Results for crystals of space group P6/mmm: density and volume per atom

Calculations with MACE-MPA-0 in MACE 0.3.16 gave the density and volume per atom listed here for 14 crystals of space group P6/mmm.

```
crystal,density (g/cm³),volume per atom (Å³)
CaMg2,1.7,29.168
SrPt5,15.3,19.203
CoPb,11.7,18.896
CaPt5,15.1,18.641
LaGa2Pt3,12.8,18.600
YbPt5,17.2,18.459
CaZn5,5.7,17.677
YAl3Ru2,6.0,17.268
CoSn,8.7,16.861
NdMn6Ge6,7.7,15.059
GdNi5,9.1,13.767
CoGe,8.0,13.711
NbFe6Ge6,8.1,13.652
LuNi5,9.8,13.277
```

The values showed no evident connection between volume per atom and density. The density follows from the mean atomic mass (in u) divided by the volume per atom (in Å³), times 1.6605 for g/cm³. The mean volume per atom was 21.829 Å³ for the 3 crystals that contain calcium, against 16.250 Å³ for the rest. At the top of the range in volume per atom stood CaMg2 with 29.168 Å³, and at the bottom LuNi5 with 13.277 Å³.